### Results for films with (010) faces that contain tellurium: surface energy and band gap

I computed the surface energy and band gap for 8 films with (010) faces that contain tellurium with PBEsol, using VASP 6.6.1, and collect the results in the following table.

```
crystal,crystal structure,film,surface energy (J/m²),band gap (eV)
FeTe2(010),Pnnm,12.3 Å,1.06,0.0
PdPtTe4(010),C2/m,6.1 Å,0.75,0.0
GeSnTe2(010),Cm,6.5 Å,0.43,0.3
IrSbTe(010),Pca2_1,12.8 Å,0.96,0.4
Ge3SnTe4(010),Cm,10.6 Å,0.39,0.4
Bi2Sb2Te3S3(010),Cm,8.3 Å,0.31,1.0
In4Te3O3(010),Cm,4.2 Å,0.29,1.5
K2BiSbTe4(010),C2/m,4.5 Å,0.22,1.5
```

The surface energy and the band gap tend to move in opposite directions: where the surface energy is higher, the band gap is mostly smaller. One counterexample is IrSbTe(010) compared with GeSnTe2(010). Its surface energy is higher (0.96 J/m² versus 0.43 J/m²), while its band gap is larger (0.4 eV versus 0.3 eV). Among these crystals, the surface energy of FeTe2(010) is highest, at 1.06 J/m², while that of K2BiSbTe4(010) is lowest, at 0.22 J/m².